Results for chlorine-doped crystals: substitution energy and density of states near the Fermi level

This section reports substitution energy and density of states near the Fermi level of 16 chlorine-doped crystals, computed with PBEsol in the unnamed plane-wave code.

<table>
<tr><th>crystal</th><th>crystal structure</th><th>defect</th><th>substitution energy (eV)</th><th>DOS within 0.4 eV of the Fermi level (states/eV per atom)</th></tr>
<tr><td>LiMg6MnO8</td><td>P4/mmm</td><td>Cl-doped, cell of 32 atoms</td><td>4.77</td><td>0.075</td></tr>
<tr><td>AlMoB</td><td>Cmcm</td><td>Cl-doped, cell of 30 atoms</td><td>6.19</td><td>0.272</td></tr>
<tr><td>Hf3CN2</td><td>Immm</td><td>Cl-doped, cell of 30 atoms</td><td>3.01</td><td>0.285</td></tr>
<tr><td>InAgSe2</td><td>R-3m</td><td>Cl-doped, cell of 52 atoms</td><td>-0.92</td><td>0.316</td></tr>
<tr><td>TiS</td><td>WC type</td><td>Cl-doped, cell of 54 atoms</td><td>1.38</td><td>0.320</td></tr>
<tr><td>ZrTe</td><td>WC type</td><td>Cl-doped, cell of 36 atoms</td><td>0.75</td><td>0.376</td></tr>
<tr><td>In2FeS4</td><td>spinel</td><td>Cl-doped, cell of 28 atoms</td><td>-0.44</td><td>0.401</td></tr>
<tr><td>Ag4TeSe5</td><td>I4/m</td><td>Cl-doped, cell of 30 atoms</td><td>-0.64</td><td>0.416</td></tr>
<tr><td>W2C</td><td>Pbcn</td><td>Cl-doped, cell of 24 atoms</td><td>5.17</td><td>0.490</td></tr>
<tr><td>PdTe</td><td>NiAs type</td><td>Cl-doped, cell of 32 atoms</td><td>0.31</td><td>0.524</td></tr>
<tr><td>Hf5Te4</td><td>I4/m</td><td>Cl-doped, cell of 27 atoms</td><td>0.51</td><td>0.526</td></tr>
<tr><td>La2SeS</td><td>P4/mmm</td><td>Cl-doped, cell of 32 atoms</td><td>0.88</td><td>0.582</td></tr>
<tr><td>ZnCuO2</td><td>P3m1</td><td>Cl-doped, cell of 36 atoms</td><td>0.65</td><td>0.625</td></tr>
<tr><td>Ti5Se4</td><td>I4/m</td><td>Cl-doped, cell of 27 atoms</td><td>0.64</td><td>0.704</td></tr>
<tr><td>Ti7WC4</td><td>R3m</td><td>Cl-doped, cell of 24 atoms</td><td>1.63</td><td>0.753</td></tr>
<tr><td>La5Sn3O</td><td>I4/mcm</td><td>Cl-doped, cell of 36 atoms</td><td>3.24</td><td>0.890</td></tr>
</table>

The density of states near the Fermi level and the substitution energy show no consistent trend with respect to each other here. In this table the density of states near the Fermi level is highest for Cl-doped La5Sn3O and lowest for Cl-doped LiMg6MnO8, with values of 0.890 states/eV per atom and 0.075 states/eV per atom.